Using Quantum ESPRESSO 7.5 with rSCAN, the band gap and effective electron mass were calculated for 8 crystals of space group P-3m1. The table below shows what came out. These calculations did not relax the structures themselves. The structures had already been relaxed with r2SCAN. Unlike the other columns, the mean atomic mass needs no calculation of this kind. We can work it out from the formula alone.

<table>
<tr><th>crystal</th><th>band gap (eV)</th><th>mean atomic mass (u)</th><th>electron mass (mₑ)</th></tr>
<tr><td>Cs2PtC2</td><td>1.30</td><td>97.0</td><td>0.3</td></tr>
<tr><td>RbAgCl2</td><td>3.01</td><td>66.1</td><td>0.4</td></tr>
<tr><td>Y2O3</td><td>4.69</td><td>45.2</td><td>0.8</td></tr>
<tr><td>CsAgCl2</td><td>3.08</td><td>77.9</td><td>0.4</td></tr>
<tr><td>NaAgCl2</td><td>2.13</td><td>50.4</td><td>0.4</td></tr>
<tr><td>La2O3</td><td>4.26</td><td>65.2</td><td>1.0</td></tr>
<tr><td>KAgCl2</td><td>3.11</td><td>54.5</td><td>0.4</td></tr>
<tr><td>K2PtC2</td><td>1.00</td><td>59.5</td><td>0.2</td></tr>
</table>

As a rule, crystals with a larger band gap also have a larger effective electron mass, though the rule does not hold in every case. We can see an exception when we compare Y2O3 with La2O3. Y2O3 has the larger band gap (4.69 eV against 4.26 eV), and yet its effective electron mass of 0.8 mₑ is smaller than the 1.0 mₑ of La2O3. Look at the series NaAgCl2 2.13 eV, KAgCl2 3.11 eV, RbAgCl2 3.01 eV, CsAgCl2 3.08 eV. The crystals share all elements but one, and that one moves down a group. The band gap changes along the way, but not always in the same direction. Of all the crystals in the table, Y2O3 has the largest band gap, at 4.69 eV, and K2PtC2 has the smallest band gap, at 1.00 eV.